Using FLEUR with LDA (VWN), we obtained the band gaps of 20 crystals of three elements, listed below. Before the calculations, the structures were relaxed using r2SCAN+D3(BJ). The mean atomic mass is not a calculated result but follows directly from the formula.

| crystal | structure | mean atomic mass (u) | band gap (eV) |
|---|---|---|---|
| Bi2TeSe2 | R-3m | 140.7 | 0.591 |
| Mo2SeS3 | P-3m1 | 61.2 | 0.340 |
| ZnIn2S4 | P6_3mc | 60.5 | 0.177 |
| TiMoS4 | P-6m2 | 45.3 | 0.000 |
| BiSbTe3 | P3m1 | 142.7 | 0.194 |
| TiSeS | P3m1 | 53.0 | 0.000 |
| SnSeS | P3m1 | 76.6 | 0.582 |
| In2SeS | P-3m1 | 85.2 | 0.400 |
| Cd3Br4Cl2 | P-1 | 80.9 | 2.563 |
| Sb8TeSe3 | P3m1 | 111.5 | 0.000 |
| TaSn3Se8 | P2/m | 97.4 | 0.000 |
| Sc6Te7Se2 | C2/m | 88.1 | 0.566 |
| Al2SeS | P-3m1 | 41.2 | 1.155 |
| ZrSn2S6 | P-3m1 | 57.9 | 0.901 |
| CdSnO2 | P4mm | 65.8 | 0.378 |
| Ga2SeS | P-3m1 | 62.6 | 1.089 |
| Ag2IBr | P6_3mc | 105.6 | 0.882 |
| Sn2SeS3 | Cm | 68.8 | 0.935 |
| BiSeCl | Pnma | 107.8 | 1.504 |
| Mo2SeS3 | C2/m | 61.2 | 0.733 |

Down a single group of the periodic table, the band gap declines step by step: Al2SeS 1.155 eV, Ga2SeS 1.089 eV, In2SeS 0.400 eV. Here the band gap and the mean atomic mass appear largely unrelated. For Bi2TeSe2 and SnSeS, the band gap is almost the same (0.591 eV and 0.582 eV), while the mean atomic mass differs markedly (140.7 u and 76.6 u).